This entry gives substitution energy and maximum gap near the Fermi level for 9 point defects in crystals that contain indium. The values come from PBE+D3(BJ) calculations in CP2K 2026.2.

| crystal | crystal structure | defect | substitution energy (eV) | max. gap near the Fermi level (eV) |
|---|---|---|---|---|
| GaInS2 | R3m | Cd-doped, cell of 28 atoms | 0.95 | 0.7 |
| Ga2In2SeS3 | P3m1 | Cl-doped, cell of 32 atoms | 0.54 | 0.6 |
| LiInI2Br2 | P2/m | Sn-doped, cell of 24 atoms | 0.83 | 1.4 |
| AlGaInP3 | P3m1 | Cd-doped, cell of 36 atoms | 1.45 | 1.1 |
| InSbTe2S | R3m | As-doped, cell of 35 atoms | 0.80 | 0.2 |
| GaIn2AsP2 | P3m1 | Zn-doped, cell of 24 atoms | 0.85 | 0.4 |
| In4TeSeS2 | P3m1 | Bi-doped, cell of 32 atoms | 1.96 | 0.2 |
| In4Se3S | P3m1 | Ga-doped, cell of 32 atoms | −0.10 | 0.4 |
| Ga3InS4 | P3m1 | As-doped, cell of 32 atoms | 2.28 | 0.9 |

The maximum gap near the Fermi level does not follow the substitution energy in any clear way in these data. For substitution energy, the top value is 2.28 eV, for As-doped Ga3InS4. The bottom value is −0.10 eV, for Ga-doped In4Se3S. All defects are neutral. Energies refer to exchange of atoms with the pure elements.